Mean nearest-neighbour distance, shear modulus and Debye temperature for a set of crystals of four elements

We consider 12 crystals of four elements. Their mean nearest-neighbour distance, shear modulus and Debye temperature, given in the table, are results of SevenNet-0 calculations carried out in SevenNet 0.13.0.

<table>
<tr><th>crystal</th><th>mean nearest-neighbour distance (Å)</th><th>shear modulus (GPa)</th><th>elastic Debye temperature (K)</th></tr>
<tr><td>ScGaAu2Se4 (P-3m1)</td><td>2.49</td><td>11</td><td>145.85</td></tr>
<tr><td>Zr2HfTiSe8 (P-4m2)</td><td>2.73</td><td>18</td><td>200.91</td></tr>
<tr><td>La2FeMoSi2 (P-4m2)</td><td>2.66</td><td>24</td><td>237.47</td></tr>
<tr><td>NaCoCuS2 (P3m1)</td><td>2.39</td><td>21</td><td>291.84</td></tr>
<tr><td>CoNiCuRu (I-4m2)</td><td>2.56</td><td>41</td><td>299.81</td></tr>
<tr><td>Hf3Ta2WN6 (P-6)</td><td>2.15</td><td>61</td><td>313.96</td></tr>
<tr><td>TiNb2Co8Mo (P3m1)</td><td>2.47</td><td>48</td><td>339.16</td></tr>
<tr><td>MnFeCo2Ni4 (Pmm2)</td><td>2.49</td><td>56</td><td>382.24</td></tr>
<tr><td>VNiMo2Si2 (Pmma)</td><td>2.46</td><td>56</td><td>389.35</td></tr>
<tr><td>Cd2Co6CN (P4/mmm)</td><td>2.04</td><td>67</td><td>405.79</td></tr>
<tr><td>Ba2ScTaO6 (Amm2)</td><td>2.17</td><td>69</td><td>432.04</td></tr>
<tr><td>TiNbCN (P3m1)</td><td>2.20</td><td>116</td><td>640.14</td></tr>
</table>

A larger mean nearest-neighbour distance is generally accompanied by a lower shear modulus in this table. One exception is MnFeCo2Ni4. Its mean nearest-neighbour distance of 2.49 Å exceeds the 2.39 Å of NaCoCuS2, while its shear modulus, at 56 GPa, is higher than that of NaCoCuS2, at 21 GPa. The mean nearest-neighbour distance is largest for Zr2HfTiSe8, which reaches 2.73 Å, and smallest for Cd2Co6CN, which has 2.04 Å.